**Crystals of space group I-4, computed lattice parameter a, effective hole mass and minimum direct gap**

This table holds calculated lattice parameter a, effective hole mass and minimum direct gap for 6 crystals of space group I-4. The calculations used mBEEF as implemented in VASP. Mean atomic mass: from the formula, not computed.

```
crystal     a (Å)  mean atomic mass (u)  hole mass (mₑ)  minimum direct gap (eV)
NaGaSnS4     6.24                 48.52           0.996                    2.953
HfSnS4       5.98                 70.91           1.624                    2.050
Be2GeSnAs4   5.51                 63.63           0.192                    1.366
GaAgSnS4     5.87                 60.65           1.999                    1.911
Cd2SiSnP4    5.81                 61.94           0.359                    1.681
LiGaSnS4     5.74                 46.23           0.792                    2.820
```

Where the lattice parameter a is larger, the effective hole mass is usually larger too. One case against the trend: for NaGaSnS4 the lattice parameter a is 6.24 Å and the effective hole mass is 0.996 mₑ, for GaAgSnS4 the lattice parameter a is 5.87 Å and the effective hole mass is 1.999 mₑ. The larger lattice parameter a here comes with the smaller effective hole mass. Range of the lattice parameter a: from 5.51 Å for Be2GeSnAs4 to 6.24 Å for NaGaSnS4.